**Computed elastic constant C13 and Poisson's ratio across crystals that contain nitrogen**

Here are calculated values for 9 crystals that contain nitrogen, covering elastic constant C13 and Poisson's ratio, obtained with PBEsol using VASP.

```
crystal    structure  C13 (GPa)  Poisson's ratio
TiMoN            R3m        174            0.386
HfTiN2O         I4mm        132            0.383
Al4AsPN2       P-42m         99            0.324
Al2InAsN2      I-4m2        101            0.323
Nb6C5N         P-31m        195            0.304
NaHfCuN2       P-4m2         23            0.277
Ga2InN3        P-3m1         94            0.259
MgPbN2          R-3m         56            0.227
Sc2AlN3        P-3m1         98            0.217
```

The Poisson's ratio is highest for TiMoN, at 0.386, and lowest for Sc2AlN3, at 0.217. As a rough rule in this table, the Poisson's ratio is higher for crystals whose elastic constant C13 is higher, although not every pair follows it.

This does not hold for Sc2AlN3 and NaHfCuN2: the elastic constant C13 of Sc2AlN3 is higher (98 GPa compared with 23 GPa), but its Poisson's ratio is lower, 0.217 against 0.277. The same happens with Nb6C5N and HfTiN2O, where Nb6C5N has a higher elastic constant C13 of 195 GPa against 132 GPa for HfTiN2O and still ends up with a lower Poisson's ratio, 0.304 as opposed to 0.383. Despite a very similar elastic constant C13, 99 GPa and 98 GPa, the Poisson's ratio of Al4AsPN2 (0.324) is clearly different from that of Sc2AlN3 (0.217). Keep in mind that this kind of calculation says nothing about whether every one of these crystals can be made. Some are known only on paper.